We calculate the maximum shift of a host atom and outward shift of the neighbours of 6 point defects in crystals that contain germanium with RPBE in VASP 6.6.1, and the following table reports the results.

```
crystal,crystal structure,defect,max. shift of a host atom (Å),mean outward shift of neighbours (Å)
Ge7Sn,P-43m,"Ge vacancy (next to 4 Ge), cell of 31 atoms",0.4,-0.30
SiGe5,R3,"Ge vacancy (site 6 of 6), cell of 23 atoms",0.3,-0.30
Si5Ge6Sn,Pmm2,"Si vacancy (site 1 of 3), cell of 23 atoms",0.5,-0.22
Si2Ge,P3m1,"Si vacancy (site 4 of 8), cell of 47 atoms",0.2,-0.16
SiGe7,P3m1,"Ge vacancy (site 1 of 7), cell of 31 atoms",0.2,-0.16
SiGe,P3m1,"Ge vacancy (site 1 of 4), cell of 31 atoms",0.2,-0.06
```

Crystals with a larger outward shift of the neighbours mostly have a smaller maximum shift of a host atom. One exception concerns the Si vacancy in Si5Ge6Sn and the Ge vacancy in SiGe5: the Si vacancy in Si5Ge6Sn has the larger outward shift of the neighbours, −0.22 Å compared with −0.30 Å, but its maximum shift of a host atom, 0.5 Å, is larger than the 0.3 Å of the Ge vacancy in SiGe5.